**Transverse speed of sound, density and elastic constant C44 of crystals of three elements**

The table below gives the transverse speed of sound, density and elastic constant C44 for 19 crystals of three elements. All numbers come from SevenNet-0 calculations run in SevenNet 0.13.0.

| crystal | transverse speed of sound (km/s) | density (g/cm³) | C44 (GPa) |
|---|---|---|---|
| NaLiHg (P-6m2) | 1.099 | 5.190 | 4.6 |
| Hg3TeS2 (P3m1) | 1.103 | 7.269 | 6.9 |
| AlAuTe2 (R3m) | 1.142 | 6.360 | 7.7 |
| MgHg7O8 (P3m1) | 1.137 | 9.177 | 8.9 |
| ZrHfGe2 (P4/mmm) | 1.917 | 8.423 | 12.3 |
| HoPtBi (P4_2/mmc) | 1.313 | 12.160 | 16.4 |
| TiRhAs (half-Heusler) | 1.905 | 7.231 | 25.3 |
| Al3NiCu (P3m1) | 2.708 | 4.693 | 29.4 |
| Sn2SeS (R-3m) | 1.872 | 5.473 | 33.6 |
| Al3P2N (P3m1) | 3.809 | 2.550 | 38.1 |
| ZnCd4O5 (R-3m) | 2.210 | 7.635 | 41.3 |
| Co8Si3Ge5 (R3) | 2.734 | 8.049 | 55.7 |
| GeSn2N4 (R3m) | 3.296 | 6.886 | 64.5 |
| Fe2Co3Ni3 (P4mm) | 2.248 | 8.727 | 72.8 |
| TiCo6Mo (P4/mmm) | 2.467 | 8.879 | 80.0 |
| Mg6CdO7 (I4/mmm) | 4.244 | 4.214 | 82.6 |
| ZnGa2O4 (spinel) | 3.282 | 5.900 | 90.8 |
| ScHfC2 (R-3m) | 3.947 | 8.004 | 135.8 |
| W2MoC3 (P-6m2) | 3.237 | 13.124 | 139.8 |

Among these crystals, the elastic constant C44 is highest for W2MoC3, with 139.8 GPa. It is lowest for NaLiHg, with 4.6 GPa. The transverse speed of sound and the elastic constant C44 seem to rise together. There may be exceptions to this. Comparing Al3P2N and TiCo6Mo shows an exception. The transverse speed of sound is higher for Al3P2N (3.809 km/s) than for TiCo6Mo (2.467 km/s). The elastic constant C44, however, is lower for Al3P2N (38.1 GPa) than for TiCo6Mo (80.0 GPa).